Using MACE-MPA-0 calculations run in MACE, the change in volume per atom and distance to the site's neighbours were determined for 10 point defects in crystals that contain iron. The results are shown below.

| crystal | crystal structure | defect | change in volume (%) | mean distance to neighbours (Å) |
|---|---|---|---|---|
| Al2Fe3Mo3C2 | P-4m2 | 8.33% Cr | -2.2 | 1.87 |
| Fe6Ge2B | P-62m | Si-doped, cell of 27 atoms | -1.2 | 2.41 |
| HfFe2 | cubic Laves | 6.25% Ta | -0.4 | 2.91 |
| InFeNi6 | P4/mmm | 16.7% Co | 0.0 | 2.63 |
| FeSb2 | Pnnm | 6.25% Sn | 0.2 | 2.63 |
| Fe9CoPt2 | P2/m | 11.1% Mn | 0.5 | 2.75 |
| Fe2Ni9Pt | Cmmm | 5.56% Al | 0.9 | 2.54 |
| Fe3Co5Pt8 | Amm2 | 20% Mn | 1.1 | 2.72 |
| Ti2FeCuO6 | R3 | Ta-doped, cell of 40 atoms | 2.1 | 2.01 |
| FeNi3 | I4/mmm | Au-doped, cell of 32 atoms | 2.2 | 2.60 |

The distance to the site's neighbours and the change in volume per atom do not appear to be related in any consistent way for these crystals. Although the distance to the site's neighbours of FeSb2 with 6.25% Sn (2.63 Å) is close to that of Au-doped FeNi3 (2.60 Å), the change in volume per atom is 0.2 % for the one and 2.2 % for the other. The two ends of the range in distance to the site's neighbours are marked by HfFe2 with 6.25% Ta, with 2.91 Å, and by Al2Fe3Mo3C2 with 8.33% Cr, with 1.87 Å.